## Worked example: mean nearest-neighbour distance and formation energy of crystals of two elements

The table below lists the mean nearest-neighbour distance and formation energy of 20 crystals of two elements, all calculated with PET-MAD-S 1.6 in UPET.

| crystal | structure | mean nearest-neighbour distance (Å) | formation energy (eV/atom) |
|---|---|---|---|
| Ga2S3 | Imm2 | 2.25 | -0.84 |
| Sb3Se2 | P-42_1m | 2.62 | 0.07 |
| PbBi | R-3m | 3.53 | 0.11 |
| Cu3Au | Cu3Au type | 2.65 | -0.03 |
| LaSn3 | Cu3Au type | 3.37 | -0.59 |
| Na2H3 | R-3c | 2.21 | 0.30 |
| SiSn3 | P-6m2 | 2.65 | 0.11 |
| Ca2Ge | antifluorite | 3.11 | -0.72 |
| Al2Cu | I4/mcm | 2.51 | -0.16 |
| ZrAl2 | cubic Laves | 2.80 | -0.62 |
| AgF | rock salt | 2.46 | -1.16 |
| Ag3Au | Cu3Au type | 2.92 | -0.05 |
| PtMo3 | Pm-3n | 2.57 | -0.11 |
| PtSe | P4_2/m | 2.44 | -0.36 |
| TlBr | rock salt | 3.34 | -1.08 |
| Ba3Ge2 | P4_32_12 | 3.08 | -0.69 |
| Ga5Cd | P-6m2 | 2.93 | 0.14 |
| Cu3Au | Pmm2 | 2.58 | 0.02 |
| AuRu | WC type | 2.79 | 0.50 |
| AlPt | P2_13 | 2.61 | -1.11 |

For this set, the mean nearest-neighbour distance and the formation energy appear to be unrelated.